Calculated longitudinal speed of sound, Young's modulus and mean nearest-neighbour distance of crystals that contain niobium

This table contains the longitudinal speed of sound, Young's modulus and mean nearest-neighbour distance of 12 crystals that contain niobium. All values were obtained from calculations with PET-OMAD-S in UPET.

| crystal | structure | longitudinal speed of sound (km/s) | Young's modulus (GPa) | mean nearest-neighbour distance (Å) |
|---|---|---|---|---|
| TaNb3Se6 | Pm | 4.20 | 105.83 | 2.57 |
| NbFeBi | half-Heusler | 4.63 | 155.83 | 2.60 |
| Nb3Mo | Fm-3m | 4.89 | 102.65 | 2.80 |
| Nb6GaSb | P-4m2 | 5.23 | 172.25 | 2.64 |
| Nb3Os | Pm-3n | 5.34 | 240.67 | 2.63 |
| TiNbH4 | P4/mmm | 5.84 | 64.73 | 1.92 |
| Ta2Nb3C5 | R-3m | 6.69 | 365.27 | 2.22 |
| Ta2NbVC4 | Pmm2 | 6.78 | 403.65 | 2.16 |
| Ti3Ta2Nb2N7 | R3m | 7.01 | 343.28 | 2.14 |
| TiTaNbC3 | I4mm | 7.27 | 406.40 | 2.16 |
| TaNb2VC4 | I-4m2 | 7.29 | 383.99 | 2.17 |
| Rb2NbVO6 | Fm-3m | 7.68 | 286.26 | 2.10 |

The mean nearest-neighbour distance ranges from 1.92 Å for TiNbH4 to 2.80 Å for Nb3Mo. In most cases, a higher longitudinal speed of sound is accompanied by a smaller mean nearest-neighbour distance. TaNb2VC4 departs from this tendency: its longitudinal speed of sound is higher than that of TiNbH4 (7.29 km/s against 5.84 km/s), yet its mean nearest-neighbour distance is larger (2.17 Å against 1.92 Å).